Elastic constant C44, volume per atom, elastic constant C11 and elastic constant C12 in a set of crystals of space group F-43m

To get a feel for how such data can be read, we start from a table of 10 crystals of space group F-43m. Their elastic constant C44, volume per atom, elastic constant C11 and elastic constant C12 were calculated with PET-OMat-S in UPET 0.3.1.

```
crystal     C44 (GPa)  volume per atom (Å³)  C11 (GPa)  C12 (GPa)
Cu2AgSn         22.17                 16.37       81.9        101
CrFeCoAg        30.31                 13.99      137.5        165
SnSiO4          35.21                 22.75      120.3         99
AlNi4CuSe8      35.34                 19.08      107.9         66
Ni2AgSn         48.74                 15.01      115.7        136
FeCoPt2         51.82                 14.14      114.6        229
CaZrPt4         78.52                 18.24      242.8        129
CoNi2Pd        101.63                 12.20      122.6        201
TaMnAlRh       114.33                 14.16      373.9        128
ScHfIr4        122.22                 16.86      333.5        180
```

As a rule of thumb for this table, a higher elastic constant C12 mostly comes with a smaller volume per atom, even if not every pair of crystals follows it. The comparison of ScHfIr4 with TaMnAlRh goes against the trend. Although ScHfIr4 has the higher elastic constant C12 of the two, 180 GPa rather than 128 GPa, its volume per atom is larger: 16.86 Å³ against 14.16 Å³. Of all the crystals listed, SnSiO4 has the largest volume per atom (22.75 Å³) and CoNi2Pd the smallest (12.20 Å³). If we separate the crystals that contain cobalt from the others, we find a mean volume per atom of 13.44 Å³ for these 3 and 17.50 Å³ for the remaining ones.